Crystals that contain phosphorus: entropy at 298 K and transverse speed of sound

These 7 crystals that contain phosphorus are listed with their entropy at 298 K and transverse speed of sound, which we calculated with PET-OMAD-S in UPET. Mean atomic mass is read off the composition, so it is not a result of the runs.

```
crystal,structure,entropy at 298 K (J/(K·mol of atoms)),mean atomic mass (u),transverse speed of sound (km/s)
In4SbP3,I-42m,35.48,84,2.33
In2PN,P3m1,28.30,69,2.51
Al3InP4,Pm,24.12,40,3.50
Ga2PN,P3m1,22.89,46,3.36
Al6P5N,P31m,20.29,28,4.13
Al2PN,P3m1,17.67,25,4.05
B2PN,P-4m2,8.00,17,7.67
```

Sort by entropy at 298 K and the mean atomic mass mostly climbs along, though a few crystals step out of line. The trend fails for Al3InP4 and Ga2PN. Al3InP4 leads in entropy at 298 K, 24.12 J/(K·mol of atoms) to 22.89 J/(K·mol of atoms), and yet its mean atomic mass of 40 u is lower than the 46 u of Ga2PN. The series Al2PN 17.67 J/(K·mol of atoms), Ga2PN 22.89 J/(K·mol of atoms), In2PN 28.30 J/(K·mol of atoms) shows the entropy at 298 K rising at each step down the group. Averaged over the 3 crystals that contain indium, the entropy at 298 K is 29.30 J/(K·mol of atoms), against 17.21 J/(K·mol of atoms) for the rest.